## Results for crystals that contain mercury: refractive index, maximum zone-centre phonon frequency without LO shift and minimum optical phonon frequency

Listed here are refractive index, maximum zone-centre phonon frequency without LO shift and minimum optical phonon frequency for 11 crystals that contain mercury. The values were obtained from calculations with PBEsol in Quantum ESPRESSO 7.5.

| crystal | long-wavelength refractive index | max. phonon at Γ, no LO shift (cm⁻¹) | min. optical phonon at Γ (cm⁻¹) |
|---|---|---|---|
| Mg3HgSe4 (P-43m) | 2.49 | 293.4 | 37.7 |
| Cs2HgSe2 (Pbam) | 2.07 | 256.9 | 23.9 |
| Ga2HgS4 (I-4) | 2.64 | 360.4 | 58.6 |
| Cs2HgTe2 (Pbam) | 2.21 | 206.4 | 14.1 |
| HgAl2Se4 (I-4) | 2.73 | 374.7 | 50.1 |
| Cs2HgS (Heusler) | 2.57 | 98.4 | 45.9 |
| Hg2IBr (I4mm) | 2.80 | 196.1 | 27.8 |
| Cs2HgTe (Heusler) | 2.58 | 74.3 | 29.8 |
| BaHgO2 (R-3m) | 1.91 | 641.8 | 78.0 |
| Cs2HgSe (Heusler) | 2.59 | 79.9 | 38.4 |
| Cd2HgF6 (P-3m1) | 1.79 | 345.8 | 59.3 |

The refractive index ranges from 1.79 for Cd2HgF6 to 2.80 for Hg2IBr. In these data, the maximum zone-centre phonon frequency without LO shift gives no clear indication of the refractive index. No monotonic trend in refractive index is found down the group in the series Cs2HgS 2.57, Cs2HgSe 2.59, Cs2HgTe 2.58, in which only one element is varied.